Results for films with (110) faces: minimum direct gap, ionisation energy and electron affinity

The table lists the minimum direct gap, ionisation energy and electron affinity of 7 films with (110) faces, calculated with PBEsol in CP2K 2026.2. The crystal structures were relaxed beforehand with a different method, HSE06.

| crystal | crystal structure | film | minimum direct gap (eV) | ionisation energy (eV) | electron affinity (eV) |
|---|---|---|---|---|---|
| Mg2V2O7(110) | C2/m | 15.1 Å | 2.851 | 7.55 | 4.723 |
| Ca2Ge3O8(110) | C2/m | 5.1 Å | 3.195 | 7.03 | 3.911 |
| SrGeF6(110) | Fm-3m | 5.9 Å | 5.469 | 8.37 | 2.905 |
| Ba2Sn3O8(110) | C2/m | 5.7 Å | 2.141 | 4.82 | 2.876 |
| La2SeNF(110) | C2/m | 11.4 Å | 2.045 | 4.52 | 2.598 |
| LaTaO4(110) | Cmc2_1 | 3.8 Å | 4.214 | 5.92 | 1.716 |
| LaNbO4(110) | C2/c | 14.6 Å | 4.064 | 5.26 | 1.247 |

Crystals with a larger minimum direct gap mostly have a higher ionisation energy as well, though not without exception. Compare LaTaO4(110) and Mg2V2O7(110): the minimum direct gap is 4.214 eV for LaTaO4(110) and 2.851 eV for Mg2V2O7(110), yet the ionisation energy of LaTaO4(110), 5.92 eV, is lower than that of Mg2V2O7(110), 7.55 eV. The largest minimum direct gap in the table belongs to SrGeF6(110) (5.469 eV), the smallest to La2SeNF(110) (2.045 eV).